Calculated band gaps of crystals of space group C2/m

We calculated the band gaps of 11 crystals of space group C2/m. The method was r2SCAN. The calculations ran in VASP 6.6.1. These calculations start from structures relaxed with PBEsol. The mean atomic mass comes from the formula alone. No calculation was needed for it.

```
crystal    band gap (eV)  mean atomic mass (u)
NiCu2Pt              0.0                 95.22
Ti2MoSnS8            0.0                 47.24
Sc2Si2O7             5.0                 23.46
Ti3Cr2N5             0.0                 31.76
Pb2TeS               0.8                143.51
Mg2N2O7              0.6                 17.15
CaZnO2               3.1                 34.36
MnBi2Se4             0.7                112.68
Sr2TaAlO6            4.2                 47.92
Ti2VCN2              0.0                 31.12
AlFeBi2O6            0.0                 59.68
```

For these crystals, knowing the band gap does not help to guess the mean atomic mass.